I used CP2K 2026.2 with PBE+D3 to calculate the volume per atom, density and band gap of 7 crystals with the antifluorite structure. The table collects the results. No calculation was needed for the mean atomic mass, since the formula fixes it. With PBE+D3, calculated band gaps usually come out smaller than measured values.

| crystal | mean atomic mass (u) | volume per atom (Å³) | density (g/cm³) | band gap (eV) |
|---|---|---|---|---|
| Na2Se | 42 | 26.18 | 2.6 | 1.954 |
| Ca2As | 52 | 27.95 | 3.1 | 0.000 |
| Li2Te | 47 | 22.03 | 3.6 | 2.834 |
| Al2Au | 84 | 17.81 | 7.8 | 0.000 |
| Ag2O | 77 | 15.59 | 8.2 | 0.000 |
| Ga2Au | 112 | 18.99 | 9.8 | 0.000 |
| Zn2Au | 109 | 18.15 | 10.0 | 0.000 |

Where the density is higher, the volume per atom tends to be smaller. One deviation concerns Ga2Au and Al2Au: with 9.8 g/cm³ against 7.8 g/cm³, Ga2Au has the higher density, yet its volume per atom, 18.99 Å³, is larger than the 17.81 Å³ of Al2Au. I find Ga2Au to be denser than Al2Au despite its larger volume per atom. Its atoms are heavier on average (112 u against 84 u), and that accounts for the difference.